This table covers 11 crystals that contain germanium. Its columns hold the density and mean nearest-neighbour distance, which we obtain from r2SCAN calculations in VASP 6.6.1. The formula fixes the mean atomic mass, so no calculation enters it.

```
crystal      structure  density (g/cm³)  mean atomic mass (u)  mean nearest-neighbour distance (Å)
Pd6GeBi           R-3m            11.80                 115.0                               2.6270
Cu2HgGeTe4        Ama2             6.53                 113.8                               2.5928
NbW2Si3Ge3        I4mm             9.64                  84.7                               2.6519
Ge2Sn5C3           R3m             6.01                  77.5                               2.1796
Ge2PbS3          P-3m1             5.70                  74.8                               2.7596
Mo2SiGe           Cmmm             8.16                  73.2                               2.5277
Ni6Pd2Si7Ge         Pm             6.75                  52.1                               2.3068
Si5GeSn2C2          Cm             4.28                  47.4                               2.0939
Si2GeSnC2           Cm             4.95                  45.3                               2.0207
Zr2TiGeO8           Cm             4.55                  35.9                               1.8878
ScAl2GeNO         R-3m             4.01                  33.6                               2.1308
```

Ge2PbS3 has the largest mean nearest-neighbour distance in the table, 2.7596 Å, and Zr2TiGeO8 has the smallest mean nearest-neighbour distance, 1.8878 Å. On the whole, the crystals with the larger mean nearest-neighbour distance also have the higher mean atomic mass. The tendency fails for Ge2PbS3 against Cu2HgGeTe4: the mean nearest-neighbour distance of Ge2PbS3 is larger (2.7596 Å versus 2.5928 Å), and still its mean atomic mass is lower (74.8 u versus 113.8 u). The trend fails for Mo2SiGe and Ge2Sn5C3 too. Here Mo2SiGe carries the larger mean nearest-neighbour distance (2.5277 Å against 2.1796 Å), while the mean atomic mass of Mo2SiGe, 73.2 u, is lower than the 77.5 u of Ge2Sn5C3.